This table holds calculated band gap and ionisation energy of 8 sheets that contain silicon. Method: HSE06@PBE, program: GPAW 26.7.0. The crystal structures were relaxed beforehand with PBE+D3(BJ).

| crystal | form | band gap (eV) | ionisation energy (eV) |
|---|---|---|---|
| SiGe2P3 | single layer | 2.461 | 6.02 |
| SiP | single layer | 2.574 | 6.15 |
| SiGeP2 | single layer | 2.386 | 6.04 |
| SiS2 | single layer | 4.389 | 7.20 |
| SiGe5P6 | 2 layers | 1.344 | 5.21 |
| Si2CO2 | single layer | 3.946 | 7.92 |
| SiSn3S8 | single layer | 2.024 | 7.15 |
| Hg2SiO4 | 2 layers | 4.255 | 7.99 |

Where the ionisation energy is higher, the band gap is usually larger too. The trend fails for SiSn3S8 against SiGe2P3. Ionisation energy: 7.15 eV and 6.02 eV. Band gap: 2.024 eV and 2.461 eV. So SiSn3S8 has the higher ionisation energy, yet its band gap is smaller.